Calculations with PBE in SIESTA were carried out for 18 films that contain yttrium. The table gives the resulting work function, density of states near the Fermi level and surface energy.

```
crystal	crystal structure	film	work function (eV)	DOS within 0.2 eV of the Fermi level (states/eV per atom)	surface energy (J/m²)
YInP2(11-20)	R-3m	6.0 Å	4.0	0.6	1.02
YInAg(110)	I4mm	12.4 Å	3.2	0.7	0.76
YAlPd(10-10)	P-62m	6.2 Å	2.5	0.6	1.44
YNbBe2Si2(11-20)	P-3m1	7.5 Å	4.0	0.5	1.80
YAuSn(10-10)	P6_3mc	12.2 Å	4.3	0.4	1.33
YTaGa6(100)	I4mm	10.0 Å	3.8	0.4	1.05
LiYGa4(11-20)	P-6m2	4.4 Å	3.8	0.7	0.96
YCu(110)	CsCl type	9.8 Å	2.6	0.8	1.24
LaY(11-20)	R3m	3.7 Å	1.8	2.5	1.13
Y3Ag2(100)	P4/mbm	4.2 Å	2.7	1.4	1.20
La3Y(0001)	P6_3/mmc	12.0 Å	2.4	1.9	0.89
YPb3(111)	Cu3Au type	14.1 Å	3.4	0.6	0.44
YCd2(11-20)	P6/mmm	12.4 Å	3.5	1.0	1.13
YNi2B2C(100)	I4/mmm	7.1 Å	3.7	0.5	2.34
YHfCoNi(010)	Pmc2_1	10.3 Å	2.4	0.8	1.65
YCo2B2(101)	I4/mmm	13.3 Å	4.6	0.5	2.60
YRuBi(110)	half-Heusler	4.7 Å	3.0	0.9	0.90
YSi(100)	Cmcm	6.4 Å	3.2	1.0	1.70
```

There is a general tendency for the work function to be smaller in crystals whose density of states near the Fermi level is higher. YCd2(11-20) and YAlPd(10-10) run against this tendency. YCd2(11-20) has the higher density of states near the Fermi level of the two (1.0 states/eV per atom against 0.6 states/eV per atom), yet its work function is larger (3.5 eV against 2.5 eV). The comparison of Y3Ag2(100) with YHfCoNi(010) gives one more exception. Y3Ag2(100) has the higher density of states near the Fermi level (1.4 states/eV per atom, against 0.8 states/eV per atom for YHfCoNi(010)), while its work function of 2.7 eV is nonetheless larger than the 2.4 eV found for YHfCoNi(010). YCo2B2(101) shows the largest work function, 4.6 eV, whereas LaY(11-20) shows the smallest, 1.8 eV.